**Computed values for films that contain gallium: band gap, surface energy and mean nearest-neighbour distance**

The table below lists the calculated band gap, surface energy and mean nearest-neighbour distance of 10 films that contain gallium, obtained with PBE in GPAW.

```
crystal           crystal structure    film  band gap (eV)  surface energy (J/m²)  mean nearest-neighbour distance (Å)
Ga2AsP(11-20)                   R3m   5.9 Å           0.44                    0.7                                 2.41
MnGaNi2(100)                 I4/mmm   5.7 Å           0.00                    1.8                                 2.48
Ga2Co(001)                   P4/mmm  11.4 Å           0.00                    1.1                                 2.51
Ti2GaSi(010)                 Pmc2_1  15.3 Å           0.00                    2.1                                 2.55
Ti2GaAs3(11-20)               P-6m2   3.6 Å           0.00                    0.7                                 2.55
LiGaTe2(110)                  I-42d   4.5 Å           2.13                    0.2                                 2.58
CaGa2GeTe(11-20)             P6_3mc   6.4 Å           0.00                    0.6                                 2.67
Ga2Au(111)             antifluorite  10.7 Å           0.00                    0.6                                 2.69
GaSe(11-20)               NiAs type   5.7 Å           0.00                    0.4                                 2.71
GaSb(100)                     I-4m2  11.1 Å           0.00                    0.2                                 2.89
```

Looking down the table, the crystals with a higher surface energy mostly show a smaller mean nearest-neighbour distance. Not every crystal follows this pattern. Compare Ti2GaSi(010) and Ga2AsP(11-20), whose surface energy values are 2.1 J/m² and 0.7 J/m², respectively. Although the surface energy of Ti2GaSi(010) is higher, its mean nearest-neighbour distance (2.55 Å) is larger than that of Ga2AsP(11-20) (2.41 Å).